**Crystals of space group P3m1 that contain nitrogen and their band gap and formation energy**

This table gives band gap and formation energy for 14 crystals of space group P3m1 that contain nitrogen. The values are not measured. They were calculated with LDA, using ABINIT 10.8.3. Only the mean atomic mass does not come from the calculations. It is computed from the formula.

| crystal | band gap (eV) | mean atomic mass (u) | formation energy (eV/atom) |
|---|---|---|---|
| YGa5N6 | 1.8 | 43.5 | -0.88 |
| Ti3W3C2N4 | 0.0 | 64.6 | -1.06 |
| InAlN2 | 1.1 | 42.5 | -0.88 |
| YScInN3 | 1.1 | 48.5 | -1.46 |
| GaInAsN | 0.0 | 68.4 | -0.20 |
| Ti3Nb3C2N4 | 0.0 | 41.9 | -1.51 |
| YScGaN3 | 0.7 | 40.9 | -1.53 |
| Ga2InAs2N | 0.0 | 69.7 | -0.05 |
| Ga5InN6 | 1.0 | 45.6 | -0.68 |
| TaNbN2 | 0.0 | 75.5 | -1.13 |
| AlGa5N6 | 2.4 | 38.3 | -0.98 |
| GaAlN2 | 3.1 | 31.2 | -1.30 |
| ScGa5N6 | 2.3 | 39.8 | -0.98 |
| YScAlN3 | 0.2 | 33.8 | -1.88 |

The band gap and the mean atomic mass tend to move in opposite directions: a larger band gap usually goes with a lower mean atomic mass. YGa5N6 and YScAlN3 do not follow this tendency. YGa5N6 has the larger band gap (1.8 eV against 0.2 eV), but its mean atomic mass is higher (43.5 u against 33.8 u). Consider the series YScAlN3 0.2 eV, YScGaN3 0.7 eV, YScInN3 1.1 eV. One element is replaced by the next one down the same group, and each time the band gap increases.

These calculations say nothing about whether every crystal listed can actually be made. Some are known only from calculations.